Calculated with optB88-vdW in CP2K 2026.2, the work function and density of states near the Fermi level of 8 films that contain tungsten are summarized in the following table. Each structure had been relaxed with r2SCAN before the present calculations.

| crystal | crystal structure | film | work function (eV) | DOS within 0.2 eV of the Fermi level (states/eV per atom) |
|---|---|---|---|---|
| WP2(010) | C2/m | 9.4 Å | 5.2 | 0.4 |
| WSiGe(100) | I4mm | 9.8 Å | 4.9 | 0.6 |
| ZrWSi2(010) | Pmc2_1 | 10.0 Å | 3.8 | 0.6 |
| VWSi4(010) | Cmmm | 11.7 Å | 4.5 | 0.6 |
| W5Mo(100) | C2/m | 18.9 Å | 4.4 | 0.7 |
| AgW3(010) | Immm | 8.8 Å | 5.1 | 0.8 |
| NbWSi2Ge2(100) | C2/m | 4.1 Å | 4.6 | 0.8 |
| WMo2(110) | I4/mmm | 6.7 Å | 5.1 | 1.0 |

For these crystals, knowing the work function gives little indication of the density of states near the Fermi level.